**Mean nearest-neighbour distance and band gap of crystals of space group P-4m2**

We calculate the mean nearest-neighbour distance and band gap of 20 crystals of space group P-4m2 with AM05, using SIESTA, and collect the results below. Unlike the other columns, the mean atomic mass follows from the formula rather than from the calculations.

```
crystal     mean nearest-neighbour distance (Å)  mean atomic mass (u)  band gap (eV)
SiGePb2O8                                  1.76                 53.59          0.000
TiGeO4                                     1.87                 30.75          1.707
HfGeO4                                     1.96                 52.52          0.869
GeSnO4                                     1.96                 42.56          0.396
Si3C                                       2.06                 24.07          0.000
Zn2SeO                                     2.13                 56.43          0.000
Be2TeS                                     2.21                 44.42          1.557
CdZnS2                                     2.41                 60.48          1.598
GaInP2                                     2.43                 61.62          1.004
Si3Sn                                      2.44                 50.74          0.165
AlInP2                                     2.45                 50.94          1.419
Ga2SbP                                     2.48                 73.05          0.169
CuAgBr2                                    2.52                 82.81          0.774
AlInAs2                                    2.52                 72.91          0.760
CdHgS2                                     2.53                 94.28          0.399
GaInAs2                                    2.53                 83.60          0.000
Cd2TeS                                     2.62                 96.12          0.637
GaInSb2                                    2.73                107.02          0.000
NaAgHgTe2                                  2.87                117.33          0.000
Rb3K3Ag2O2                                 2.93                 62.14          0.164
```

In general, where the mean atomic mass is higher, the mean nearest-neighbour distance is larger too. CdHgS2 and Rb3K3Ag2O2 go the other way. CdHgS2 has the higher mean atomic mass, 94.28 u against 62.14 u, and still its mean nearest-neighbour distance is smaller, 2.53 Å against 2.93 Å. GaInP2 and Rb3K3Ag2O2 agree closely in mean atomic mass at 61.62 u and 62.14 u, but their mean nearest-neighbour distances of 2.43 Å and 2.93 Å are clearly apart.